### The formation energy, mean nearest-neighbour distance, density of states near the Fermi level and band gap of crystals of space group P4/mmm that contain chlorine

For this report, the formation energy, mean nearest-neighbour distance, density of states near the Fermi level and band gap of 9 crystals of space group P4/mmm that contain chlorine were calculated with r2SCAN using VASP, and the results are collected in the following table.

| crystal | formation energy (eV/atom) | mean nearest-neighbour distance (Å) | DOS within 0.2 eV of the Fermi level (states/eV per atom) | band gap (eV) |
|---|---|---|---|---|
| Rb2ScTlCl6 | -1.943 | 2.80 | 0.162 | 0.0 |
| BaNa2NCl | -0.868 | 2.63 | 0.178 | 0.0 |
| ScP2S4Cl | -0.523 | 2.36 | 0.259 | 0.0 |
| Rb2GaTlCl6 | -1.499 | 2.79 | 0.155 | 0.0 |
| Cs2GaTlCl6 | -1.556 | 2.80 | 0.156 | 0.0 |
| K2ScTlCl6 | -1.897 | 2.77 | 0.152 | 0.0 |
| Rb2AlTlCl6 | -1.625 | 2.74 | 0.071 | 0.0 |
| Cs2ScTlCl6 | -2.001 | 2.83 | 0.170 | 0.0 |
| Cs2InTlCl6 | -1.628 | 2.87 | 0.140 | 0.0 |

Crystals with a larger mean nearest-neighbour distance tend to have a lower formation energy, although this is a general tendency and not a strict rule. One exception can be seen when comparing Cs2GaTlCl6 with K2ScTlCl6. Although Cs2GaTlCl6 has the larger mean nearest-neighbour distance (2.80 Å against 2.77 Å), its formation energy of -1.556 eV/atom is higher than that of K2ScTlCl6, which is -1.897 eV/atom. Another case that goes against the trend involves Rb2GaTlCl6 and Rb2AlTlCl6, where the mean nearest-neighbour distance of Rb2GaTlCl6 (2.79 Å) is larger than that of Rb2AlTlCl6 (2.74 Å), while the formation energy of Rb2GaTlCl6, at -1.499 eV/atom, is higher than that of Rb2AlTlCl6, at -1.625 eV/atom. For the series K2ScTlCl6 2.77 Å, Rb2ScTlCl6 2.80 Å, Cs2ScTlCl6 2.83 Å, in which a single element moves down its group of the periodic table, each step brings an increase in mean nearest-neighbour distance.